The table below lists the minimum direct gaps of 7 crystals that contain aluminium, which I calculated with PBE+D3(BJ) in GPAW 26.7.0. Before these calculations, the structures had been relaxed with another method, namely PBEsol. One column differs from the others: the mean atomic mass is given by the formula, not by the calculations.

<table>
<tr><th>crystal</th><th>mean atomic mass (u)</th><th>minimum direct gap (eV)</th></tr>
<tr><td>Al5GaSb6 (Pm)</td><td>77.93</td><td>0.890</td></tr>
<tr><td>GaAlAs2 (R3m)</td><td>61.64</td><td>0.941</td></tr>
<tr><td>Al5GaAs6 (Pm)</td><td>54.51</td><td>1.441</td></tr>
<tr><td>Al5GaP6 (Pm)</td><td>32.54</td><td>1.591</td></tr>
<tr><td>AlH3 (R-3c)</td><td>7.50</td><td>2.564</td></tr>
<tr><td>MgAl2O4 (R3m)</td><td>20.32</td><td>4.624</td></tr>
<tr><td>Al3GaO6 (R-3)</td><td>24.67</td><td>4.769</td></tr>
</table>

Where the minimum direct gap is larger, the mean atomic mass is mostly lower. I would point to Al3GaO6 and AlH3 as a case that goes against this. Although Al3GaO6 has the larger minimum direct gap (4.769 eV, compared with 2.564 eV), its mean atomic mass (24.67 u) is higher than that of AlH3 (7.50 u).